The band gaps of crystals that contain iodine

For this exercise, the band gaps of 11 crystals that contain iodine were calculated with r2SCAN+D4, using the unnamed plane-wave code, and collected in the table below. Only the mean atomic mass was independent of the calculations, being fixed by the formula of each crystal.

| crystal | mean atomic mass (u) | band gap (eV) |
|---|---|---|
| CsSnI3 (cubic perovskite) | 126.46 | 0.39 |
| NiI2 (R-3m) | 104.16 | 0.99 |
| CsPbI3 (cubic perovskite) | 144.16 | 1.66 |
| TlI (CsCl type) | 165.64 | 2.11 |
| PbI2 (R-3m) | 153.67 | 2.69 |
| CdI2 (P3m1) | 122.07 | 2.74 |
| KI (CsCl type) | 83.00 | 4.04 |
| NaIO3 (Pnma) | 39.58 | 4.18 |
| NH4I (P4/nmm) | 24.16 | 4.23 |
| BeI2 (Ibam) | 87.60 | 4.33 |
| LiI (rock salt) | 66.92 | 5.01 |

Of all entries, LiI had the largest band gap (5.01 eV) and CsSnI3 the smallest band gap (0.39 eV). On the whole, the mean atomic mass was lower where the band gap was larger. One exception was TlI. Its band gap of 2.11 eV was larger than the 0.39 eV of CsSnI3, but its mean atomic mass of 165.64 u was higher than the 126.46 u of CsSnI3. The comparison of PbI2 and NiI2 gave a further exception. For PbI2 the band gap came out larger, at 2.69 eV against 0.99 eV, and the mean atomic mass came out higher, at 153.67 u against 104.16 u.